Summary of electron affinity and energy above the bulk for sheets that contain tin

For 9 sheets that contain tin, the electron affinity and energy above the bulk were calculated with PBE+D3(BJ), using VASP 6.6.1. The results are given in the table below.

```
crystal            form  electron affinity (eV)  energy above the bulk (J/m²)
TiSn3Se8       2 layers                   5.782                         0.384
Zr2HfSnS8  single layer                   5.565                         0.374
SnP2S6         2 layers                   4.935                         0.307
GeSnSe4        4 layers                   5.635                         0.388
TiPtSnSe6      2 layers                   4.870                         0.521
Zr2PtSnS8      2 layers                   5.245                         0.343
Sn3Se4S2       2 layers                   5.231                         0.357
GeSn2Se6       3 layers                   5.418                         0.385
ZrSnS4     single layer                   6.232                         0.355
```

There is no clear connection between the electron affinity and the energy above the bulk of these crystals.